### Calculated maximum shift of a host atom, defect formation energy and outward shift of the neighbours of silicon vacancies

For 9 silicon vacancies, the maximum shift of a host atom, defect formation energy and outward shift of the neighbours were calculated with PET-OMAD-S. The calculations were run in UPET, and the results are collected in the table.

```
crystal    crystal structure                                                      defect  max. shift of a host atom (Å)  defect formation energy (eV)  mean outward shift of neighbours (Å)
Si4Ge                    R3m                  Si vacancy (site 2 of 8), cell of 39 atoms                          1.262                           3.0                                 -0.50
TaSiC2                  P3m1                  Si vacancy (site 2 of 4), cell of 47 atoms                          0.497                           6.4                                  0.48
Si7Sn                  P-4m2                  Si vacancy (site 3 of 4), cell of 31 atoms                          0.347                           3.3                                 -0.31
Si7Ge                  I-42m                  Si vacancy (site 1 of 3), cell of 31 atoms                          0.291                           3.3                                 -0.29
Pd4SiGe                  P-6                  Si vacancy (site 1 of 2), cell of 35 atoms                          0.129                           2.8                                  0.00
HfTi3Si4                  Pm                  Si vacancy (site 1 of 4), cell of 31 atoms                          0.117                           2.5                                 -0.03
TiNiSi4                 R-3m                  Si vacancy (7-fold site), cell of 23 atoms                          0.095                           1.9                                 -0.01
TiCoNiSi6               P3m1  Si vacancy (next to 3 Co, 1 Ni and 6 Si), cell of 35 atoms                          0.073                           2.2                                 -0.01
Ti4Si3Ge                P2/m                  Si vacancy (site 1 of 3), cell of 31 atoms                          0.071                           2.1                                 -0.01
```

- A tendency can be seen for the defect formation energy to be higher in crystals whose maximum shift of a host atom is larger.
- An exception is found for the Si vacancy in Si4Ge and the Si vacancy in Si7Sn: the maximum shift of a host atom of the Si vacancy in Si4Ge is larger (1.262 Å against 0.347 Å), yet its defect formation energy is lower (3.0 eV against 3.3 eV).
- Of all crystals in the table, the Si vacancy in TiNiSi4 has the lowest defect formation energy (1.9 eV) and the Si vacancy in TaSiC2 the highest (6.4 eV).

All defects are taken as neutral. Their energies are given for atoms exchanged with the pure elements.